For this exercise we took 11 crystals of space group R-3m and calculated their densities of states near the Fermi level with RPBE, using Quantum ESPRESSO 7.5. The results are in the table. All structures had been relaxed with PBEsol before we ran the calculations described here. The column with the mean atomic mass was taken from the formulas, not from the calculations.

```
crystal	DOS within 0.2 eV of the Fermi level (states/eV per atom)	mean atomic mass (u)
CuAuO2	0.48	73
Lu2Y	1.48	146
ZrMoN2	0.54	54
TiTaSi2	0.59	71
Zr4WC5	0.23	61
LiTiS2	0.55	30
In2Co3S2	0.70	67
Hf4WC5	0.19	96
NaVS2	1.04	35
NaVSe2	1.08	58
YHf2	1.18	149
```

The density of states near the Fermi level was highest for Lu2Y at 1.48 states/eV per atom and lowest for Hf4WC5 at 0.19 states/eV per atom. We also compared the mean atomic mass with the density of states near the Fermi level, but in this table the two showed no clear relation.